## Results for crystals that contain nitrogen: formation energy, volume per atom and density of states near the Fermi level

Calculations with rev-vdW-DF2 in CP2K were carried out for 10 crystals that contain nitrogen. The table gives the resulting formation energy, volume per atom and density of states near the Fermi level.

| crystal | structure | formation energy (eV/atom) | volume per atom (Å³) | DOS within 0.2 eV of the Fermi level (states/eV per atom) |
|---|---|---|---|---|
| Ti2NbMoN4 | P2/m | -1.40 | 9.998 | 0.468 |
| TiNbN2 | R-3m | -1.60 | 10.177 | 0.431 |
| Zr2Ti2CN3 | R-3m | -1.71 | 10.983 | 0.343 |
| ZrNb2N3 | P-3m1 | -1.46 | 11.248 | 0.457 |
| Hf4NbN5 | R-3m | -1.91 | 11.368 | 0.302 |
| TiTa2CN2 | Amm2 | -1.13 | 11.379 | 0.473 |
| ZrHfN2 | I4_1/amd | -2.08 | 11.720 | 0.293 |
| WN | I4/mmm | -0.32 | 11.756 | 0.398 |
| Zr2Hf2CN3 | R-3m | -1.84 | 11.966 | 0.298 |
| Na3N | ReO3 type | 0.17 | 26.750 | 0.677 |

A higher density of states near the Fermi level mostly goes together with a higher formation energy in this table. One departure from the trend concerns Ti2NbMoN4 and WN. With a density of states near the Fermi level of 0.468 states/eV per atom, Ti2NbMoN4 lies above WN at 0.398 states/eV per atom, but its formation energy, -1.40 eV/atom, is lower than that of WN, -0.32 eV/atom.

It should be borne in mind that these calculations do not show whether every crystal listed can be made. Some are known only as hypothetical structures.